For 12 films with (001) faces, the net spin moment per atom and mean nearest-neighbour distance were calculated with r2SCAN using VASP, and the results are collected in the table below.

```
crystal           crystal structure    film  net moment per atom (μB)  mean nearest-neighbour distance (Å)
ErP(001)                  rock salt   5.6 Å                      1.49                                 2.76
MnAl12(001)                    Im-3   3.7 Å                      0.25                                 2.65
Rb2CuBr2Cl2(001)               Cmce   7.1 Å                      0.14                                 2.61
Ni4Pd(001)                     C2/m  10.6 Å                      0.71                                 2.44
CoGe(001)                     P2_13   9.3 Å                      0.35                                 2.34
FeSi(001)                     P2_13   6.6 Å                      0.90                                 2.31
Sr2VO4(001)                  I4/mmm  18.9 Å                      0.14                                 2.11
YCrO3(001)                     Pnma  10.4 Å                      0.60                                 2.01
Ta2CoO6(001)               P4_2/mnm  18.0 Å                      0.33                                 1.94
NaMoF6(001)                   Fm-3m  12.5 Å                      0.12                                 1.93
TaFeO4(001)                  P2_1/c  10.2 Å                      0.83                                 1.92
VO2(001)                   P4_2/mnm   5.6 Å                      0.33                                 1.78
```

The largest net spin moment per atom in the table belongs to ErP(001) (1.49 μB). The smallest net spin moment per atom belongs to NaMoF6(001) (0.12 μB). No clear relationship between the mean nearest-neighbour distance and the net spin moment per atom emerges from this table.